For 6 copper-doped crystals, I calculated the change in volume per atom, distance to the site's neighbours, gap between filled and empty levels and maximum atomic spin moment with rVV10 in the unnamed code. The results are in the table below.

| crystal | crystal structure | defect | change in volume (%) | mean distance to neighbours (Å) | gap between filled and empty levels (eV) | max. spin moment of an atom (μB) |
|---|---|---|---|---|---|---|
| SiSe2 | Ibam | Cu-doped, cell of 36 atoms | -1.5 | 2.3775 | 0.10 | 0.17 |
| SnS2 | CdI2 type | Cu-doped, cell of 27 atoms | -3.2 | 2.4760 | 0.00 | 0.21 |
| MnFeH4O4 | P2/m | Cu-doped, cell of 40 atoms | -0.9 | 2.2338 | 0.00 | 4.18 |
| Sb2S3 | Pnma | Cu-doped, cell of 40 atoms | -1.0 | 2.4491 | 0.04 | 0.48 |
| HgO | Pnma | Cu-doped, cell of 32 atoms | -2.6 | 1.9149 | 0.43 | 0.52 |
| SnPb3O4 | I4mm | Cu-doped, cell of 32 atoms | -0.8 | 1.9728 | 0.73 | 0.54 |

In the table, Cu-doped MnFeH4O4 has the largest maximum atomic spin moment and Cu-doped SiSe2 the smallest maximum atomic spin moment, with values of 4.18 μB and 0.17 μB respectively. Crystals with a larger maximum atomic spin moment tend, on the whole, to have a larger change in volume per atom as well. For Cu-doped SnS2 and Cu-doped SiSe2 the tendency is reversed. The maximum atomic spin moment is 0.21 μB for Cu-doped SnS2 and 0.17 μB for Cu-doped SiSe2, while the change in volume per atom is -3.2 % and -1.5 %, so that the change in volume per atom of Cu-doped SnS2 is smaller despite its larger maximum atomic spin moment. The 3 crystals that contain oxygen have a mean maximum atomic spin moment of 1.75 μB, the others one of 0.29 μB.